# Comparing energy above the bulk and density of states near the Fermi level among sheets that contain titanium

The table summarizes LDA results from CP2K for the energy above the bulk and density of states near the Fermi level of 13 sheets that contain titanium.

| crystal | form | energy above the bulk (J/m²) | DOS within 0.2 eV of the Fermi level (states/eV per atom) |
|---|---|---|---|
| TiMoS4 | single layer | 0.419 | 0.55 |
| TiS2 | 4 layers | 0.396 | 0.21 |
| TiVMo2Te8 | 2 layers | 0.378 | 0.53 |
| TiTe2 | 4 layers | 0.360 | 0.47 |
| TiSe2 | 5 layers | 0.335 | 0.31 |
| TiSeS | 3 layers | 0.310 | 0.25 |
| TiSnS4 | single layer | 0.294 | 0.17 |
| ZrTiPTe2 | single layer | 0.291 | 0.45 |
| TiCdNiTe4 | single layer | 0.288 | 0.76 |
| Ti2Te2C | 2 layers | 0.278 | 0.96 |
| TiTeSe | 2 layers | 0.278 | 0.40 |
| TiSnSe4 | single layer | 0.231 | 0.21 |
| ZrTiTe2N | single layer | 0.208 | 0.38 |

At one end of the range sits Ti2Te2C, with a density of states near the Fermi level of 0.96 states/eV per atom. At the other end is TiSnS4, with 0.17 states/eV per atom. Within this table, the density of states near the Fermi level and the energy above the bulk show no clear relation to each other. Taken as a group, the 7 crystals that contain tellurium show a mean density of states near the Fermi level of 0.56 states/eV per atom. For the remaining crystals the mean is 0.28 states/eV per atom.